## Computed density of states near the Fermi level and mean nearest-neighbour distance of crystals that contain nitrogen

Below are density of states near the Fermi level and mean nearest-neighbour distance of 10 crystals that contain nitrogen, calculated with PBEsol using VASP 6.6.1.

| crystal | DOS within 0.2 eV of the Fermi level (states/eV per atom) | mean nearest-neighbour distance (Å) |
|---|---|---|
| ZrTiNb2N4 (R3m) | 0.39 | 2.174 |
| V3WN4 (P-3m1) | 0.32 | 2.064 |
| Mg4N (Pm-3m) | 0.37 | 2.373 |
| Al3SbPN (P3m1) | 0.27 | 2.178 |
| TiN (WC type) | 0.68 | 2.130 |
| ZnPbPN (P3m1) | 0.35 | 2.165 |
| Y3InN (Pm-3m) | 0.38 | 2.577 |
| Hf2Ti2NbN5 (I4mm) | 0.35 | 2.150 |
| ScTaN2 (P6_3/mmc) | 0.02 | 2.196 |
| Zr2N (Pnnm) | 0.52 | 2.250 |

TiN and ScTaN2 mark the two ends of the range in density of states near the Fermi level, with 0.68 states/eV per atom and 0.02 states/eV per atom. Density of states near the Fermi level does not follow mean nearest-neighbour distance in any clear way here. A mean density of states near the Fermi level of 0.47 states/eV per atom holds for the 3 crystals that contain titanium, against 0.32 states/eV per atom for the rest.